**Effective hole mass, longitudinal speed of sound, density and Young's modulus of crystals of three elements**

Here are the effective hole mass, longitudinal speed of sound, density and Young's modulus I got for 13 crystals of three elements. All values were calculated in VASP with PBEsol.

```
crystal      structure  hole mass (mₑ)  longitudinal speed of sound (km/s)  density (g/cm³)  Young's modulus (GPa)
Al3AsP2          P-4m2            0.32                                 7.0              2.8                  111.1
LiPN2            I-42d            1.21                                 9.6              2.9                  239.9
Mg2TeS              Cm            0.50                                 4.3              3.2                   35.3
Li4HI3           Pm-3m            1.21                                 3.5              3.7                   38.5
Ga4AsP3          I-42m            0.18                                 5.8              4.5                  125.7
RbCdP           P4/nmm            0.46                                 3.3              4.7                   43.6
LiGaC     half-Heusler            0.28                                 7.8              4.9                  284.3
MgZn5O6             R3            0.57                                 6.1              5.2                  110.8
MgZn5Te6          Pmm2            0.21                                 3.7              5.4                   54.6
InAlN2          Pmc2_1            0.48                                 7.0              5.5                  206.1
SiSn5C6           P31m            0.35                                 6.6              6.5                  245.3
TiRuTe    half-Heusler            0.61                                 5.4              8.2                  156.5
OsAsP         P2_12_12            1.12                                 6.1             10.4                  344.4
```

The lowest Young's modulus belonged to Mg2TeS (35.3 GPa) and the highest Young's modulus to OsAsP (344.4 GPa). There was a general tendency for a higher longitudinal speed of sound to go with a higher Young's modulus. One exception was Al3AsP2: its longitudinal speed of sound was higher than that of OsAsP (7.0 km/s against 6.1 km/s), yet its Young's modulus was lower (111.1 GPa against 344.4 GPa). MgZn5O6 and TiRuTe broke the trend as well: MgZn5O6 had the higher longitudinal speed of sound (6.1 km/s against 5.4 km/s), yet its Young's modulus was lower than that of TiRuTe (110.8 GPa against 156.5 GPa).